Below are minimum direct gaps of 13 crystals that contain magnesium. They come from PBE0@PBE calculations run in GPAW. Structure relaxation was done separately, with PBE. The mean atomic mass comes directly from the formula, not from the calculations.

```
crystal     structure  minimum direct gap (eV)  mean atomic mass (u)
CsMgCl3      P6_3/mmc                      7.2                 52.71
CsRbMg2Cl6      P-6m2                      7.1                 47.97
MgHfAl2O6         R32                      6.2                 35.28
Mg2ZnO3          Immm                      5.6                 27.00
CaMgPt3O8         R3m                      3.9                 59.82
Mg3CdS4          P3m1                      3.9                 39.20
MgTe        rock salt                      3.6                 75.95
SrMg2N2         P-3m1                      3.4                 32.85
CaMgTe4        P2_1/c                      2.9                 95.80
Mg4PI5          P-62m                      2.9                 76.27
MgZnCdTe3        P3m1                      2.4                 97.48
MgCd3Te4         P3m1                      2.3                108.99
MgPbSeS           R3m                      2.2                 85.63
```

For the minimum direct gap, MgPbSeS marks the low end of the table and CsMgCl3 the high end. Sorting by the mean atomic mass roughly sorts the crystals by the minimum direct gap in reverse.

CsMgCl3 and SrMg2N2 go against the tendency. The mean atomic mass is higher for CsMgCl3, at 52.71 u against 32.85 u. Its minimum direct gap is still larger, at 7.2 eV against 3.4 eV. For the 4 crystals that contain tellurium, the mean minimum direct gap is 2.8 eV. For the rest it is 4.7 eV.